### Band gap, density, volume per atom and formation energy for a set of crystals of space group R3

For 7 crystals of space group R3, the band gap, density, volume per atom and formation energy were calculated with PBE. The calculations were run in ABINIT 10.8.3, and the results are collected in the table below.

```
crystal,band gap (eV),density (g/cm³),volume per atom (Å³),formation energy (eV/atom)
Ca3Ga3Ge2SnH3,0.43,4.38,18.85,-0.41
ScIn3O6,2.01,6.23,12.93,-1.98
NaLiTaNbO6,3.26,5.69,11.66,-2.58
Li2ZrMoO6,2.66,4.47,11.03,-2.44
Li2HfMoO6,2.54,5.86,10.89,-2.46
Li2TiMoO6,2.66,4.07,10.34,-2.37
AlGa3O6,3.07,5.68,9.72,-2.07
```

Crystals with a higher formation energy tend to have a smaller band gap. The tendency does not hold for AlGa3O6 and Li2HfMoO6: AlGa3O6 has the higher formation energy, −2.07 eV/atom against −2.46 eV/atom, but a larger band gap, 3.07 eV against 2.54 eV.